This table covers 16 crystals that contain zinc. For each crystal it gives the Young's modulus, elastic constant C44 and volume per atom. The values come from calculations with PET-OMat-S, run in UPET.

```json
[
  {"crystal": "Ti4ZnGaC2", "structure": "P-6m2", "Young's modulus (GPa)": 199.7, "C44 (GPa)": 66, "volume per atom (Å³)": 13.87},
  {"crystal": "Zn2Fe3Ni5", "structure": "P4/mmm", "Young's modulus (GPa)": 191.7, "C44 (GPa)": 110, "volume per atom (Å³)": 11.56},
  {"crystal": "ZnNi3C", "structure": "Pm-3m", "Young's modulus (GPa)": 175.5, "C44 (GPa)": 41, "volume per atom (Å³)": 10.64},
  {"crystal": "Hf2MnZnO6", "structure": "R3", "Young's modulus (GPa)": 120.3, "C44 (GPa)": 29, "volume per atom (Å³)": 12.19},
  {"crystal": "MgZnO2", "structure": "I-42d", "Young's modulus (GPa)": 120.2, "C44 (GPa)": 69, "volume per atom (Å³)": 12.31},
  {"crystal": "Mg6Zn2CN", "structure": "P4/mmm", "Young's modulus (GPa)": 107.2, "C44 (GPa)": 45, "volume per atom (Å³)": 16.39},
  {"crystal": "TiZnNiCu", "structure": "P4mm", "Young's modulus (GPa)": 103.2, "C44 (GPa)": 66, "volume per atom (Å³)": 13.35},
  {"crystal": "Li2MnZnO4", "structure": "P-6m2", "Young's modulus (GPa)": 97.3, "C44 (GPa)": 56, "volume per atom (Å³)": 10.57},
  {"crystal": "ZnCu", "structure": "CsCl type", "Young's modulus (GPa)": 90.4, "C44 (GPa)": 84, "volume per atom (Å³)": 12.96},
  {"crystal": "Zn3CdO4", "structure": "P-4m2", "Young's modulus (GPa)": 90.4, "C44 (GPa)": 47, "volume per atom (Å³)": 13.43},
  {"crystal": "ZnS", "structure": "P4_2/mnm", "Young's modulus (GPa)": 73.6, "C44 (GPa)": 25, "volume per atom (Å³)": 21.25},
  {"crystal": "ZnSe", "structure": "wurtzite", "Young's modulus (GPa)": 69.2, "C44 (GPa)": 23, "volume per atom (Å³)": 23.65},
  {"crystal": "Zn2TeSe", "structure": "P-4m2", "Young's modulus (GPa)": 60.0, "C44 (GPa)": 31, "volume per atom (Å³)": 26.55},
  {"crystal": "Zn2CdSe3", "structure": "P6_3mc", "Young's modulus (GPa)": 56.7, "C44 (GPa)": 19, "volume per atom (Å³)": 25.65},
  {"crystal": "Mg3ZnSe3S", "structure": "R3m", "Young's modulus (GPa)": 50.1, "C44 (GPa)": 17, "volume per atom (Å³)": 25.14},
  {"crystal": "ScZn2CuSe4", "structure": "I-42m", "Young's modulus (GPa)": 48.4, "C44 (GPa)": 24, "volume per atom (Å³)": 24.20}
]
```

The volume per atom ranges from 10.57 Å³ for Li2MnZnO4 to 26.55 Å³ for Zn2TeSe. As a rule, a higher Young's modulus goes with a smaller volume per atom in this table. Ti4ZnGaC2 and Li2MnZnO4 form an exception. Ti4ZnGaC2 has the higher Young's modulus of the two, with 199.7 GPa against 97.3 GPa. Its volume per atom, however, is larger, with 13.87 Å³ against 10.57 Å³. 5 crystals in the table contain selenium. Their mean volume per atom is 25.04 Å³. The mean for the other crystals is 13.50 Å³.